# Computed work function and mean nearest-neighbour distance of films with (10-10) faces that contain molybdenum

Calculations with PBEsol in Quantum ESPRESSO 7.5 were carried out for 11 films with (10-10) faces that contain molybdenum. The table lists the resulting work function and mean nearest-neighbour distance.

| crystal | crystal structure | film | work function (eV) | mean nearest-neighbour distance (Å) |
|---|---|---|---|---|
| TiMoN2(10-10) | P-3m1 | 4.9 Å | 4.408 | 2.03 |
| Nb3Re2Mo4(10-10) | – | 12 Å, Re at the surface | 4.529 | 2.59 |
| NbMo2(10-10) | – | 12 Å, Mo at the surface | 4.041 | 2.61 |
| TaMoN2(10-10) | P-3m1 | 9.9 Å | 4.330 | 2.13 |
| NbMoAs2(10-10) | P-3m1 | 11.5 Å | 4.625 | 2.51 |
| Ta3MoC2(10-10) | – | 11 Å, Mo at the surface | 3.709 | 2.13 |
| Mo3PC2(10-10) | – | 8 Å, P at the surface | 4.994 | 2.17 |
| BaMoS3(10-10) | P6_3/mmc | 11.5 Å | 3.677 | 2.57 |
| TlMo3Te3(10-10) | P6_3/m | 8.2 Å | 3.692 | 2.80 |
| VMoC2(10-10) | R-3m | 3.5 Å | 4.334 | 2.01 |
| Ta3Mo3P2N4(10-10) | – | 7 Å, P at the surface | 5.024 | 2.18 |

TlMo3Te3(10-10) came out with the largest mean nearest-neighbour distance, 2.80 Å. At the other end, VMoC2(10-10) gave 2.01 Å. Sorting the entries by mean nearest-neighbour distance did not bring any order into the work function.